**Computed ionisation energy, band gap and mean nearest-neighbour distance of films with (101) faces**

The table lists 10 films with (101) faces. For each one it gives the ionisation energy, band gap and mean nearest-neighbour distance. All values were calculated with PBEsol in VASP.

| crystal | crystal structure | film | ionisation energy (eV) | band gap (eV) | mean nearest-neighbour distance (Å) |
|---|---|---|---|---|---|
| SrFe2As2(101) | I4/mmm | 3.7 Å | 4.5 | 0.26 | 2.44 |
| PtS(101) | P4_2/mmc | 18.1 Å | 5.4 | 0.44 | 2.28 |
| BaZn2As2(101) | I4/mmm | 3.9 Å | 4.0 | 0.60 | 2.58 |
| TlS(101) | I4/mcm | 5.1 Å | 4.9 | 1.27 | 2.67 |
| InTlSe2(101) | I4/mcm | 7.8 Å | 5.0 | 1.31 | 2.69 |
| ZnIn2Se4(101) | I-42m | 5.1 Å | 6.2 | 1.39 | 2.52 |
| KAlTe2(101) | I4/mcm | 10.7 Å | 4.8 | 1.90 | 2.80 |
| ZnGa2S3O(101) | – | 9 Å, O at the surface | 6.5 | 2.30 | 2.05 |
| TiO2(101) | I4_1/amd | 10.5 Å | 7.5 | 2.50 | 1.86 |
| HfO2(101) | P4_2/nmc | 11.7 Å | 6.8 | 4.18 | 2.06 |

Sort the crystals by band gap, and the ionisation energy mostly climbs along with it. KAlTe2(101) and PtS(101) go against the trend. The band gap is 1.90 eV for KAlTe2(101) and 0.44 eV for PtS(101). But the ionisation energy is 4.8 eV for KAlTe2(101) and 5.4 eV for PtS(101), so it is lower for KAlTe2(101). At the top for ionisation energy stands TiO2(101), with 7.5 eV. At the bottom stands BaZn2As2(101), with 4.0 eV. 3 crystals in the table contain oxygen. Their mean ionisation energy is 6.9 eV. For the rest, it is 5.0 eV.